# Calculated density of states near the Fermi level and formation energy of crystals of space group P-3m1 that contain phosphorus

This table gives the density of states near the Fermi level and formation energy of 11 crystals of space group P-3m1 that contain phosphorus as calculated with PBEsol in GPAW 26.7.0. Unlike the other columns, the mean atomic mass needs no calculation. It is fixed by the chemical formula.

```
crystal  DOS within 0.2 eV of the Fermi level (states/eV per atom)  formation energy (eV/atom)  mean atomic mass (u)
NiWP2                                                          0.2                      -0.505                 76.12
CrNiP2                                                         0.5                      -0.524                 43.16
MnNiP2                                                         0.5                      -0.530                 43.89
NiMoP2                                                         0.3                      -0.633                 54.15
MnMoP2                                                         0.5                      -0.643                 53.21
HfCu2P2                                                        0.1                      -0.665                 73.51
ZrCu2P2                                                        0.1                      -0.729                 56.05
VMnP2                                                          0.7                      -0.729                 41.96
NbMnP2                                                         0.6                      -0.804                 52.45
Nb4BP2C                                                        0.3                      -0.922                 57.05
ScTaP2                                                         0.3                      -1.128                 71.96
```

Sorting by formation energy does not put the mean atomic mass values into any recognisable order. The 4 crystals that contain nickel have a mean formation energy of -0.548 eV/atom, the others one of -0.803 eV/atom.